Below are 10 crystals with the cubic perovskite structure. The columns give their density, Young's modulus, elastic constant C12 and elastic constant C44. These values come from SevenNet-0+D3(BJ) calculations in SevenNet.

| crystal | density (g/cm³) | Young's modulus (GPa) | C12 (GPa) | C44 (GPa) |
|---|---|---|---|---|
| BaLiCl3 | 3.622 | 48.59 | 24.9 | 17 |
| BaLiF3 | 5.147 | 97.08 | 41.8 | 38 |
| CsSnI3 | 4.496 | 19.22 | 5.1 | 4 |
| BaHfS3 | 5.589 | 89.76 | 38.0 | 25 |
| CsPbI3 | 4.784 | 14.63 | 5.8 | 2 |
| CsSrI3 | 3.870 | 12.87 | 4.6 | 2 |
| BaLiH3 | 3.976 | 76.55 | 25.3 | 34 |
| YAlO3 | 5.413 | 290.59 | 121.9 | 110 |
| CsBaI3 | 3.769 | 21.61 | 16.1 | 4 |
| KTaO3 | 6.907 | 289.83 | 76.8 | 89 |

Split the table by whether the crystals contain iodine. The 4 that do have a mean elastic constant C44 of 3 GPa. The rest have 52 GPa. Crystals with a higher Young's modulus mostly have a higher elastic constant C44 as well. This is a tendency, not a strict rule. An exception: BaHfS3 has a Young's modulus of 89.76 GPa, above the 76.55 GPa of BaLiH3. Its elastic constant C44, 25 GPa, is lower than the 34 GPa of BaLiH3.